Below are the outward shift of the neighbours and maximum shift of a host atom of 11 oxygen vacancies, each obtained from a MACE-MPA-0+D3(BJ) calculation in MACE 0.3.16.

| crystal | crystal structure | defect | mean outward shift of neighbours (Å) | max. shift of a host atom (Å) |
|---|---|---|---|---|
| Lu2TaNbO8 | P2 | O vacancy (site 1 of 4), cell of 23 atoms | 0.019 | 0.11 |
| Ba2TiO4 | I4/mmm | O vacancy (next to 2 Ti), cell of 34 atoms | 0.175 | 0.18 |
| Zr3HfO8 | P-4m2 | O vacancy (site 4 of 4), cell of 47 atoms | 0.133 | 0.18 |
| Ba3Ti2SnO9 | Cmm2 | O vacancy (next to 1 Sn and 1 Ti), cell of 29 atoms | 0.004 | 0.22 |
| ZrTi3O8 | C222 | O vacancy (site 2 of 3), cell of 35 atoms | 0.232 | 0.30 |
| MgZn2O3 | R3 | O vacancy (site 4 of 4), cell of 23 atoms | -0.259 | 0.33 |
| Mg3ZnO4 | Pmm2 | O vacancy (site 2 of 4), +0.75% biaxial strain in the (010) plane, cell of 31 atoms | -0.085 | 0.37 |
| Al4SiO8 | C2/m | O vacancy (next to 4 Al), cell of 25 atoms | -0.058 | 0.37 |
| Si3As2O9 | P6_3/m | O vacancy (next to 1 As and 1 Si), cell of 27 atoms | -0.320 | 0.42 |
| Mg4ZnCdO6 | Cm | O vacancy (next to 1 Cd and 3 Mg), cell of 35 atoms | -0.078 | 0.53 |
| HfSnO4 | Cmmm | O vacancy (next to 2 Hf and 1 Sn), cell of 23 atoms | -0.118 | 0.72 |

Of all entries, the O vacancy in ZrTi3O8 shows the largest outward shift of the neighbours (0.232 Å) and the O vacancy in Si3As2O9 the smallest outward shift of the neighbours (-0.320 Å). Where the maximum shift of a host atom is larger, the outward shift of the neighbours is usually smaller. One case against the trend: for the O vacancy in ZrTi3O8 the maximum shift of a host atom is 0.30 Å and the outward shift of the neighbours is 0.232 Å, for the O vacancy in Lu2TaNbO8 the maximum shift of a host atom is 0.11 Å and the outward shift of the neighbours is 0.019 Å. The larger maximum shift of a host atom here comes with the larger outward shift of the neighbours. Averaged over the 3 crystals that contain titanium, the outward shift of the neighbours is 0.137 Å. Averaged over the others, it is -0.096 Å.